Crystals that contain yttrium: computed band gap and formation energy

Calculations with r2SCAN, carried out in GPAW 26.7.0, give the band gap and formation energy of the 12 crystals that contain yttrium listed below. As for the mean atomic mass, it follows from the formula rather than from the calculations.

| crystal | structure | band gap (eV) | formation energy (eV/atom) | mean atomic mass (u) |
|---|---|---|---|---|
| SrYPb6 | Fm-3m | 0.000 | -0.43 | 177.5 |
| LuYIn6 | P4/mmm | 0.000 | -0.50 | 119.1 |
| Y4HfN5 | I4/m | 0.000 | -1.99 | 60.4 |
| Y3AlC | Pm-3m | 0.000 | -0.58 | 61.1 |
| YMg2AsC | P4mm | 0.000 | -0.64 | 44.9 |
| Y3TlP4 | Pm-3m | 0.000 | -1.28 | 74.4 |
| YSc5N6 | C2/m | 0.400 | -2.12 | 33.1 |
| YSc2AlN4 | Cmme | 0.789 | -1.73 | 32.7 |
| YScAlN3 | Pm | 1.001 | -1.65 | 33.8 |
| Y5InN6 | P2/m | 1.079 | -1.63 | 53.6 |
| Li2YScS4 | C2/m | 2.109 | -2.10 | 34.5 |
| YTaPb2O6 | Pmm2 | 2.451 | -2.52 | 78.0 |

- In most cases, a crystal with a larger band gap has a lower formation energy.
- Compared with Y4HfN5, Y5InN6 has the larger band gap (1.079 eV against 0.000 eV). Even so, its formation energy is higher: -1.63 eV/atom against -1.99 eV/atom.
- In the comparison of YScAlN3 with YSc5N6, the tendency is broken once more. Here YScAlN3 has the larger band gap of the two, at 1.001 eV against 0.400 eV, whereas its formation energy of -1.65 eV/atom is higher than the -2.12 eV/atom of YSc5N6.
- A mean formation energy of -1.90 eV/atom is found for the 4 crystals that contain scandium, compared with -1.20 eV/atom for the others.
- The formation energy spans from -2.52 eV/atom for YTaPb2O6 up to -0.43 eV/atom for SrYPb6.